**A look at the density, mean nearest-neighbour distance and band gap of crystals that contain tellurium**

Using VASP and SCAN+rVV10, I worked out the density, mean nearest-neighbour distance and band gap of 7 crystals that contain tellurium. The results are gathered in the table.

```
crystal    structure  density (g/cm³)  mean nearest-neighbour distance (Å)  band gap (eV)
Te2C       CdI2 type              7.1                                 2.47           0.00
CrTe2      CdI2 type              6.6                                 2.69           0.00
TiTe2            R3m              6.0                                 2.78           0.00
CdTe     zinc blende              5.8                                 2.81           0.98
Te2C            Pbcn              4.4                                 1.91           0.81
Te2C          rutile              4.2                                 1.91           1.15
MgTe        wurtzite              3.8                                 2.79           3.07
```

The density and the band gap largely move against each other: the higher the one, the smaller the other, as a rule. The tendency does not hold for CdTe compared with Te2C (Pbcn). Although the density of CdTe is higher (5.8 g/cm³ against 4.4 g/cm³), its band gap, 0.98 eV, is larger than the 0.81 eV of Te2C (Pbcn).